### Calculated outward shift of the neighbours, defect formation energy and maximum shift of a host atom of point defects in crystals that contain titanium

For 12 point defects in crystals that contain titanium, the outward shift of the neighbours, defect formation energy and maximum shift of a host atom were calculated with PET-OMat-S, using UPET 0.3.1. The results are collected in the following table.

```
crystal     crystal structure                                                               defect  mean outward shift of neighbours (Å)  defect formation energy (eV)  max. shift of a host atom (Å)
Ti5CN4                   C2/m                           Ti vacancy (next to 6 N), cell of 29 atoms                                  0.07                           3.5                           0.11
Sr2TiO4                  Fmmm  Ti vacancy, −2% biaxial strain in the (110) plane, cell of 34 atoms                                  0.12                          14.2                           0.22
ZrHf2TiSi8               C222                                  Zr-on-Hf antisite, cell of 24 atoms                                  0.00                          −0.2                           0.01
Zr2HfTi2N5               C2/m                                         Ti vacancy, cell of 29 atoms                                  0.12                           2.6                           0.15
HfTi2CN2               I4/mmm                                  Hf-on-Ti antisite, cell of 30 atoms                                  0.03                          −0.3                           0.06
NaTi2BiO6                  R3                                  Bi-on-Na antisite, cell of 40 atoms                                 −0.07                           3.3                           0.11
HfTiN                    Cmmm                                         Ti vacancy, cell of 23 atoms                                  0.07                           3.5                           0.17
Ti3Nb2CN4                  Cm                   Nb vacancy (next to 2 C and 4 N), cell of 29 atoms                                  0.02                           2.3                           0.14
HfTi5W2C8                C2/m                           Ti vacancy (site 1 of 3), cell of 31 atoms                                  0.05                           6.4                           0.10
Hf2TiCN2                P-3m1                                         Hf vacancy, cell of 23 atoms                                  0.08                           5.2                           0.12
Ti5Te4                   I4/m                   Te-on-Ti antisite (12-fold site), cell of 27 atoms                                  0.07                           0.2                           0.48
ZrTiN2                   R-3m                                  Ti-on-Zr antisite, cell of 28 atoms                                 −0.05                           0.1                           0.07
```

In most cases, a crystal with a larger outward shift of the neighbours than another also had a larger maximum shift of a host atom. This did not hold for the Hf-on-Ti antisite in HfTi2CN2 and the Bi-on-Na antisite in NaTi2BiO6. The outward shift of the neighbours of the Hf-on-Ti antisite in HfTi2CN2 was larger (0.03 Å against −0.07 Å), while its maximum shift of a host atom was smaller (0.06 Å against 0.11 Å). The maximum shift of a host atom ranged from 0.01 Å for the Zr-on-Hf antisite in ZrHf2TiSi8 to 0.48 Å for the Te-on-Ti antisite in Ti5Te4.